# Calculated density and mean nearest-neighbour distance of crystals of space group F-43m

For 14 crystals of space group F-43m, the table gives the density and mean nearest-neighbour distance as calculated with MACE-MPA-0 in MACE 0.3.16. Unlike the other columns, the mean atomic mass is fixed by the chemical formula.

```
crystal      density (g/cm³)  mean atomic mass (u)  mean nearest-neighbour distance (Å)
LaInPt4               14.772                172.34                                2.886
ZrHfW4                14.904                167.51                                2.861
TaNiWMo               14.221                129.86                                2.701
LiPtRhBi              12.567                128.48                                2.804
TaNb5                  9.468                107.58                                2.870
BaSrCrBiSe6            5.435                 95.98                                2.755
Cr4AlCuTe8             5.908                 94.24                                2.672
CuAgRhRu              10.586                 93.85                                2.674
NbTeS                  5.338                 84.19                                2.614
GaInAs2                5.174                 83.60                                2.553
Ni2CuSn                9.299                 74.91                                2.590
TaAlCo4               10.117                 73.94                                2.466
SrDyCdSbO6             6.650                 58.03                                2.196
Cr4CdFeS8              4.019                 45.19                                2.379
```

Highest value of mean nearest-neighbour distance: LaInPt4, 2.886 Å. Lowest value: SrDyCdSbO6, 2.196 Å. Crystals with a higher mean atomic mass mostly have a larger mean nearest-neighbour distance as well. Compare TaNiWMo with TaNb5: the mean atomic mass is 129.86 u and 107.58 u, so TaNiWMo has the higher mean atomic mass. The mean nearest-neighbour distance of TaNiWMo (2.701 Å) is nevertheless smaller than that of TaNb5 (2.870 Å).